**Minimum direct gaps of crystals of four elements**

These 9 crystals of four elements are listed with their minimum direct gaps, which we calculated with PBEsol+U in VASP. Before these calculations, the structures had been relaxed with r2SCAN. Mean atomic mass is read off the composition, so it is not a result of the runs.

```
crystal             mean atomic mass (u)  minimum direct gap (eV)
LiLaSb2O7 (I-4m2)                  45.58                      0.2
AlInCu2Te4 (I-4)                   97.41                      0.9
LiLaV2O7 (I-4m2)                   32.70                      1.1
Li2AlInTe4 (I-4)                   83.26                      1.8
TaVMoO8 (Cm)                       41.44                      1.9
LiLaTa2O7 (I-4m2)                  56.34                      2.4
ZrTi2Pb3O9 (Pmm2)                  63.50                      2.8
BaHf2PbO6 (P4/mmm)                 79.75                      3.5
Ca2TiSnO6 (Fm-3m)                  34.27                      3.5
```

The 3 crystals that contain lanthanum have a mean minimum direct gap of 1.2 eV. For the others it is 2.4 eV. Plot minimum direct gap against mean atomic mass for this set and you get a scatter without an obvious trend.